Table of band gaps for crystals of space group P4/mmm

Using the unnamed code at the PBEsol0 level, the band gaps were obtained for 12 crystals of space group P4/mmm. They are listed below. All structures were first relaxed using PBEsol. The mean atomic mass needs no calculation beyond the formula itself.

```
crystal     mean atomic mass (u)  band gap (eV)
K2TaNbO6                    44.8          3.578
GaAlN2                      31.2          3.136
Ba2ZrTiO6                   51.0          4.029
InAlN2                      42.5          3.124
Ti2SnPb3O9                  65.3          3.642
ScAlN2                      25.0          2.421
ZrTiPb2O6                   64.9          3.541
YAlN2                       36.0          2.212
ZrTi2Pb3O9                  63.5          3.560
HfTi2Pb3O9                  69.3          3.526
Sr2ZrTiO6                   41.0          4.043
Mg3ZnO4                     25.3          5.166
```

Of all the entries, Mg3ZnO4 has the largest band gap, at 5.166 eV. The smallest is that of YAlN2, at 2.212 eV. The mean atomic mass does not follow the band gap in any evident way in these data. The band gap hardly differs between K2TaNbO6 and HfTi2Pb3O9 (3.578 eV, 3.526 eV), while the mean atomic mass does: 44.8 u against 69.3 u.